**Substitution energy, distance to the site's neighbours and gap between filled and empty levels of boron-doped crystals**

Here are 6 boron-doped crystals, and for each one we've got the substitution energy, distance to the site's neighbours and gap between filled and empty levels, computed with PBE using VASP.

| crystal | crystal structure | defect | substitution energy (eV) | mean distance to neighbours (Å) | gap between filled and empty levels (eV) |
|---|---|---|---|---|---|
| Zr3Si3N8 | R3 | B-doped, cell of 28 atoms | 1.6 | 1.73 | 0.252 |
| BaHgGeSe4 | Ama2 | B-doped, cell of 28 atoms | 1.5 | 2.08 | 0.108 |
| GaInN2 | P3m1 | B-doped, cell of 36 atoms | 1.3 | 1.71 | 0.235 |
| Si | diamond | B-doped, cell of 54 atoms | 0.9 | 2.10 | 0.000 |
| Ge3N4 | P6_3/m | B-doped, cell of 28 atoms | 0.5 | 1.62 | 0.000 |
| SiGe | P-3m1 | B-doped, −1.2% biaxial strain in the (0001) plane, cell of 32 atoms | 0.5 | 2.12 | 0.000 |

If you split off the 3 crystals that contain germanium, their average gap between filled and empty levels is 0.036 eV, compared with 0.162 eV for the others. In most cases, a crystal with a larger gap between filled and empty levels also has a higher substitution energy. It doesn't hold for B-doped GaInN2 compared with B-doped BaHgGeSe4. Its gap between filled and empty levels is larger (0.235 eV against 0.108 eV), yet its substitution energy, at 1.3 eV, is lower than that of B-doped BaHgGeSe4, at 1.5 eV. A note on the defects: they are neutral, and the energies assume atoms are exchanged with the pure elements.